I ran SevenNet-0 calculations in SevenNet 0.13.0 for 10 oxygen interstitials, and the table collects the resulting defect formation energy and maximum shift of a host atom.

| crystal | crystal structure | defect | defect formation energy (eV) | max. shift of a host atom (Å) |
|---|---|---|---|---|
| AlGa3O6 | Cm | O interstitial, cell of 31 atoms | 2.101 | 0.72 |
| Al2O3 | C2/m | O interstitial, cell of 61 atoms | 2.417 | 0.39 |
| Bi2SeO2 | I4/mmm | O interstitial, cell of 26 atoms | -0.503 | 0.56 |
| TaB2 | P6/mmm | O interstitial, cell of 25 atoms | 1.746 | 0.30 |
| AlGaO3 | Cm | O interstitial, cell of 31 atoms | 2.116 | 0.40 |
| MgS | rock salt | O interstitial, cell of 33 atoms | -0.522 | 0.63 |
| Si3SnC4 | R3m | O interstitial, cell of 33 atoms | -0.515 | 0.48 |
| Ti6NO2 | P-31m | O interstitial, cell of 28 atoms | -4.696 | 0.10 |
| TaAlN2O | Cc | O interstitial, cell of 41 atoms | 0.129 | 0.34 |
| GeO2 | P3_221 | O interstitial, cell of 28 atoms | 2.043 | 0.87 |

For these crystals, knowing the defect formation energy does not help much in guessing the maximum shift of a host atom. The O interstitial in AlGa3O6 and the O interstitial in AlGaO3 almost match in defect formation energy (2.101 eV, 2.116 eV), and still the maximum shift of a host atom separates them clearly (0.72 Å, 0.40 Å). At the top end of the maximum shift of a host atom column sits the O interstitial in GeO2 with 0.87 Å. At the bottom end sits the O interstitial in Ti6NO2 with 0.10 Å. Atoms are exchanged with the pure elements in these defect energies, and all defects are neutral.